Mean nearest-neighbour distance and density of crystals that contain copper

Calculated mean nearest-neighbour distance and density for 7 crystals that contain copper. Method: r2SCAN. Code: VASP 6.6.1.

```
crystal      structure  mean nearest-neighbour distance (Å)  density (g/cm³)
Y3GaCu4O8         C2/m                               1.9122            5.229
CuInS2              P1                               2.3393            4.738
AlCu               P-1                               2.4457            5.499
Al6Cu5Rh          Pmmm                               2.5554            6.222
Nb2Al3CuRu4       Amm2                               2.5888            8.523
CuPt                C2                               2.6322           15.760
ThCu2Sn2        P4/nmm                               2.7163            9.521
```

- ThCu2Sn2 has the largest mean nearest-neighbour distance in the table, 2.7163 Å. Y3GaCu4O8 has the smallest, 1.9122 Å.
- Mean nearest-neighbour distance and density tend to rise together here. There are exceptions.
- CuInS2 and Y3GaCu4O8 go against this. Mean nearest-neighbour distance: 2.3393 Å for CuInS2, 1.9122 Å for Y3GaCu4O8. Density: 4.738 g/cm³ for CuInS2, 5.229 g/cm³ for Y3GaCu4O8. So CuInS2 has the larger mean nearest-neighbour distance but the lower density.